### How crystals of space group Pm-3m compare in elastic constant C44 and volume per atom

Each of the 9 crystals of space group Pm-3m in this table has its elastic constant C44 and volume per atom from a MACE-MPA-0 calculation run in MACE.

| crystal | C44 (GPa) | volume per atom (Å³) |
|---|---|---|
| Nb15Ga | 7.3 | 18.0 |
| Nb15Al | 7.5 | 18.1 |
| Sn4Se3S | 10.4 | 27.1 |
| NiRu3Si8 | 32.6 | 14.8 |
| HfIn3N4 | 80.2 | 12.9 |
| Zr3HfN4 | 99.0 | 12.1 |
| ZrTi3N4 | 106.4 | 10.4 |
| Ta3NbC4 | 175.0 | 11.2 |
| Zr3TaC4 | 198.9 | 12.6 |

Sorting the table by volume per atom reveals a broad trend: crystals with a larger volume per atom mostly have a lower elastic constant C44. One pair that goes against it is Sn4Se3S and Nb15Ga. Although Sn4Se3S has the larger volume per atom, 27.1 Å³ compared with 18.0 Å³, its elastic constant C44 of 10.4 GPa is higher than the 7.3 GPa of Nb15Ga.

Of all the crystals listed, Zr3TaC4 has the highest elastic constant C44 (198.9 GPa) and Nb15Ga the lowest elastic constant C44 (7.3 GPa). Splitting the table helps: the 3 entries that contain zirconium average 134.8 GPa in elastic constant C44, the remaining ones 52.2 GPa.